For 10 point defects in crystals that contain phosphorus I computed the density of states near the Fermi level and maximum atomic spin moment with PBEsol. The calculations were carried out in GPAW 26.7.0, and the table summarizes the results.

```
crystal,crystal structure,defect,DOS within 0.4 eV of the Fermi level (states/eV per atom),max. spin moment of an atom (μB)
Li2Fe2AsP,P4mm,"As vacancy, cell of 23 atoms",0.5,1.76
Mn6Ni16P7,Fm-3m,"C-doped, cell of 29 atoms",0.6,3.27
LiFeP,P4/nmm,12.5% Cr,0.6,0.90
CsMn2P2,I4/mmm,10% As,0.7,1.77
SrCo2P2,I4/mmm,10% Sb,0.7,0.41
MnP,Pnma,"P-on-Mn antisite, cell of 32 atoms",0.7,1.44
SrMn2P2,P-3m1,"P vacancy, cell of 29 atoms",0.8,2.54
LaCo2P2,I4/mmm,25% Ni,0.8,0.55
Fe2P,P-62m,8.33% Ni,0.9,2.12
Mn2P,P-62m,"S-doped, cell of 27 atoms",0.9,2.42
```

Knowing the maximum atomic spin moment of a crystal here gives no clear indication of its density of states near the Fermi level. Averaged over the 5 crystals that contain manganese, the maximum atomic spin moment is 2.29 μB. For the other crystals the mean is 1.15 μB. In this set, the maximum atomic spin moment is largest for C-doped Mn6Ni16P7 and smallest for SrCo2P2 with 10% Sb, at 3.27 μB and 0.41 μB respectively.